# Computed Sommerfeld coefficient, maximum lasting d-shell moment and maximum instantaneous d-shell moment for a set of crystals that contain aluminium

Listed below are 10 crystals that contain aluminium together with their Sommerfeld coefficient, maximum lasting d-shell moment and maximum instantaneous d-shell moment, as calculated with PBEsol+DMFT in w2dynamics. These calculations start from structures previously relaxed with PBEsol. The DMFT results are for the paramagnetic state at 600 K.

| crystal | structure | Sommerfeld coefficient γ (mJ/(K²·mol of atoms)) | max. lasting moment of a d shell (μB) | max. instantaneous moment of a d shell (μB) |
|---|---|---|---|---|
| AlFe6Ge2 | P-62m | 22.1 | 1.369 | 2.1 |
| Ti2MnAl2FePt2 | P-4m2 | 3.8 | 1.009 | 1.9 |
| VAl3 | I4/mmm | 0.8 | 0.165 | 1.8 |
| TiAl5AgW2 | Fmm2 | 1.8 | 0.234 | 1.6 |
| Ti2AlN | R-3m | 1.4 | 0.099 | 1.6 |
| Al3Co4 | I4/mmm | 13.8 | 0.666 | 1.5 |
| Al4Co3Ni2Ru3 | P2/m | 3.7 | 0.408 | 1.5 |
| Al3Co4Ge | Pmmm | 3.9 | 0.287 | 1.3 |
| NdAl2Ni | Cmcm | 1.6 | 0.027 | 1.0 |
| HfAlPd2 | I4/mmm | 1.3 | 0.020 | 0.8 |

There is a general tendency for the maximum lasting d-shell moment to be larger where the Sommerfeld coefficient is larger. The tendency breaks down for NdAl2Ni and VAl3: NdAl2Ni has the larger Sommerfeld coefficient of the two (1.6 mJ/(K²·mol of atoms) against 0.8 mJ/(K²·mol of atoms)), yet its maximum lasting d-shell moment (0.027 μB) is smaller than that of VAl3 (0.165 μB). Of the crystals in the table, AlFe6Ge2 has the largest Sommerfeld coefficient, at 22.1 mJ/(K²·mol of atoms), and VAl3 the smallest, at 0.8 mJ/(K²·mol of atoms).